### Band gap, effective electron mass, mean nearest-neighbour distance and formation energy across crystals that contain strontium

We calculated band gap, effective electron mass, mean nearest-neighbour distance and formation energy for 13 crystals that contain strontium with r2SCAN, using VASP. The table gives the results.

| crystal | structure | band gap (eV) | electron mass (mₑ) | mean nearest-neighbour distance (Å) | formation energy (eV/atom) |
|---|---|---|---|---|---|
| SrZn2N2 | P-3m1 | 0.9 | 0.1 | 2.234 | -0.4578 |
| Sr3P4 | Fdd2 | 1.1 | 0.7 | 2.583 | -1.1402 |
| SrCa2Sb2 | P-3m1 | 1.5 | 0.6 | 3.194 | -1.2469 |
| Na2SrSiS4 | P-42c | 2.7 | 0.5 | 2.444 | -1.3789 |
| BaSrPt2O6 | P-6m2 | 2.0 | 0.9 | 2.187 | -1.6753 |
| Sr2CaAsBr3 | P4/mmm | 1.8 | 0.4 | 3.053 | -2.1538 |
| Sr4SeS3 | Pm-3m | 2.8 | 0.4 | 3.054 | -2.4339 |
| Sr2Br2O | Cmmm | 3.8 | 0.5 | 2.795 | -2.5773 |
| Sr4H3F5 | P-43m | 5.1 | 2.3 | 2.514 | -2.8974 |
| BaSrZrGeO6 | F-43m | 4.7 | 1.0 | 2.119 | -3.0793 |
| KSrZrNbO6 | P4_2/mmc | 2.8 | 0.5 | 2.175 | -3.2278 |
| Sr3HfTiO7 | I4mm | 2.3 | 0.7 | 2.133 | -3.5077 |
| Ba2Sr2Zr3HfO12 | P-1 | 4.0 | 0.6 | 2.213 | -3.6614 |

The formation energy ranges from -3.6614 eV/atom for Ba2Sr2Zr3HfO12 to -0.4578 eV/atom for SrZn2N2. A larger band gap generally goes with a lower formation energy in this set. One exception is Sr2Br2O compared with Sr3HfTiO7: its band gap is larger (3.8 eV against 2.3 eV), but its formation energy is higher (-2.5773 eV/atom against -3.5077 eV/atom). Averaged over the 3 crystals that contain zirconium, the formation energy is -3.3228 eV/atom. For the rest it is -1.9469 eV/atom.